### Table: maximum atomic spin moment, density of states near the Fermi level and change in volume per atom for point defects in crystals that contain manganese

Runs with PBEsol in Quantum ESPRESSO give the maximum atomic spin moment, density of states near the Fermi level and change in volume per atom of 15 point defects in crystals that contain manganese shown below.

| crystal | crystal structure | defect | max. spin moment of an atom (μB) | DOS within 0.4 eV of the Fermi level (states/eV per atom) | change in volume (%) |
|---|---|---|---|---|---|
| MnFeCo3Ni3 | P4mm | 16.7% Pd | 2.8 | 1.17 | 3.380 |
| MnAl2Ni3 | P4/mmm | Ga-doped, cell of 24 atoms | 3.3 | 0.53 | 2.367 |
| MnCo | CsCl type | Pt-doped, cell of 32 atoms | 2.7 | 0.89 | 2.082 |
| MnNiSb | half-Heusler | 12.5% Cu | 3.6 | 0.30 | 1.237 |
| Mn3AlC | Pm-3m | 12.5% B | 1.2 | 0.86 | 0.801 |
| MnFeNi5Pt | P4/mmm | 20% Li | 3.3 | 0.73 | 0.754 |
| MnB2 | P6/mmm | V-doped, cell of 24 atoms | 2.1 | 0.34 | 0.463 |
| MnBe2Co | Heusler | Ni-doped, cell of 32 atoms | 2.5 | 0.41 | 0.201 |
| MnFeNi6 | P4/mmm | 16.7% Li, −2% biaxial strain in the (001) plane | 3.3 | 0.76 | 0.144 |
| Mn2AlB2 | Cmmm | Co-doped, cell of 25 atoms | 0.7 | 0.58 | 0.117 |
| MnCoP | Pnma | 12.5% S | 2.5 | 0.52 | -0.013 |
| MnRhAs | P-62m | 16.7% Cu | 3.2 | 0.55 | -0.625 |
| MnAlGe | P4/nmm | 12.5% Si | 1.8 | 0.57 | -0.728 |
| MnTe | NiAs type | Ni-doped, cell of 36 atoms | 3.8 | 0.48 | -1.631 |
| MnZn | CsCl type | 25% Ni | 2.7 | 0.59 | -2.288 |

Sorted by maximum atomic spin moment, the crystals show no clear pattern in density of states near the Fermi level. The mean maximum atomic spin moment is 1.8 μB for the 4 crystals that contain aluminium and 3.0 μB for all others. Of all entries, Ni-doped MnTe has the largest maximum atomic spin moment, 3.8 μB, and Co-doped Mn2AlB2 the smallest, 0.7 μB.